# Crystals that contain aluminium: computed band gap and effective electron mass

For 10 crystals that contain aluminium, band gap and effective electron mass were calculated with PBEsol in SIESTA 5.4.2. The table sums up what came out. The crystal structures had been relaxed beforehand with r2SCAN. Unlike the other columns, mean atomic mass follows from the chemical formula alone.

```
crystal      structure  band gap (eV)  electron mass (mₑ)  mean atomic mass (u)
Li2AlGaO4           Pc           4.15                 0.4                 21.82
La2ScAlO6         C2/m           3.90                 0.9                 44.58
La2YAlO6          C2/m           3.87                 1.2                 48.97
NbAlSiGeO8       I-4m2           3.18                 1.7                 29.05
HfTiAl4O10        Amm2           3.17                 3.9                 30.89
YAl2Ga3N6        P-4m2           1.64                 0.3                 36.34
ScAlGaIn3N6         Cm           1.08                 0.2                 47.51
AlInAs2          P-4m2           0.79                 0.1                 72.91
Al6Sb3As2P          Pm           0.63                 0.2                 59.00
Al6Sb5P             Pm           0.58                 0.2                 66.81
```

- The effective electron mass is largest for HfTiAl4O10, at 3.9 mₑ, and smallest for AlInAs2, at 0.1 mₑ.
- Sorting by mean atomic mass mostly sorts by effective electron mass in reverse: crystals with a higher mean atomic mass generally show a smaller effective electron mass.
- The trend breaks for La2YAlO6 and YAl2Ga3N6. With 48.97 u against 36.34 u, the mean atomic mass of La2YAlO6 is higher, while its effective electron mass of 1.2 mₑ is larger than the 0.3 mₑ of YAl2Ga3N6.
- Taking the 5 crystals that contain oxygen as one group, their mean effective electron mass is 1.6 mₑ, while the rest of the table averages 0.2 mₑ.

Expect the PBEsol band gaps to sit somewhat below measured values, as they usually do.